Calculated formation energy and volume per atom of crystals with the half-Heusler structure that contain oxygen

For 12 crystals with the half-Heusler structure that contain oxygen, the formation energy and volume per atom were calculated with MACE-MPA-0, using MACE. The results are given in the table below.

```
crystal  formation energy (eV/atom)  volume per atom (Å³)
ZrTeO                         -0.84                  22.5
KNaO                          -1.14                  19.1
KLiO                          -1.13                  17.1
PaSO                          -2.22                  18.4
KCuO                          -0.22                  17.3
CeSO                          -2.23                  18.8
ZrSO                          -1.85                  16.1
CeSeO                         -1.95                  21.5
CeTeO                         -1.37                  26.3
HfSeO                         -1.62                  17.6
KAgO                          -0.44                  19.4
ZrSeO                         -1.47                  18.4
```

No consistent pattern links the formation energy to the volume per atom here. The series CeSO 18.8 Å³, CeSeO 21.5 Å³, CeTeO 26.3 Å³ differs only in one element, taken further down the same group each time. Along it, the volume per atom increases steadily. Of the crystals in the table, 3 contain cerium. Their mean volume per atom is 22.2 Å³, while the remaining crystals average 18.4 Å³.